The table lists the distance to the site's neighbours and maximum gap near the Fermi level of 16 point defects in crystals that contain silicon, calculated with PBEsol in Quantum ESPRESSO.

```
crystal    crystal structure                                          defect  mean distance to neighbours (Å)  max. gap near the Fermi level (eV)
SiO2                      C2                                         6.25% N                             1.68                               4.215
ScNbSi2O8              I-4m2                      Ge-doped, cell of 36 atoms                             1.73                               2.961
MgSiO3                  C2/m                                          25% Al                             1.79                               4.494
ZnSiN2                   R3m                      Ga-doped, cell of 28 atoms                             1.84                               0.921
SiGe5N8                   Pm                                          10% Al                             1.86                               2.607
SiC                   Cmc2_1  25% N, −1% biaxial strain in the (10-10) plane                             1.89                               1.483
Si3Sn3N8                  Pm                      Al-doped, cell of 28 atoms                             1.91                               1.470
SiGeO4                  Pmmm                      Ga-doped, cell of 36 atoms                             1.92                               3.142
TiSiC2                P6_3mc                      Ta-doped, cell of 32 atoms                             2.03                               1.092
Si3GeO8                 Cmmm                                        16.7% Sb                             2.04                               2.029
Ge2SiN4                I-42d                      In-doped, cell of 28 atoms                             2.07                               2.099
TiSi2C3                 P3m1                      Hf-doped, cell of 48 atoms                             2.10                               1.080
Si3Ge3N8                Imm2                      In-doped, cell of 28 atoms                             2.14                               1.244
Si3N4                   P31c                      Se-doped, cell of 28 atoms                             2.32                               2.017
Si                   diamond                      Ga-doped, cell of 54 atoms                             2.37                               0.377
Si7Ge                    R3m                      Ga-doped, cell of 32 atoms                             2.38                               0.269
```

The table shows a tendency for the maximum gap near the Fermi level to decrease as the distance to the site's neighbours increases. In-doped Ge2SiN4 and Ga-doped ZnSiN2 go against this tendency: In-doped Ge2SiN4 has the larger distance to the site's neighbours (2.07 Å against 1.84 Å), yet its maximum gap near the Fermi level is larger (2.099 eV against 0.921 eV). A further counterexample comes from Se-doped Si3N4 and Ta-doped TiSiC2. The distance to the site's neighbours of Se-doped Si3N4 (2.32 Å) exceeds that of Ta-doped TiSiC2 (2.03 Å), yet Se-doped Si3N4 has a maximum gap near the Fermi level of 2.017 eV, which is larger than the 1.092 eV of Ta-doped TiSiC2.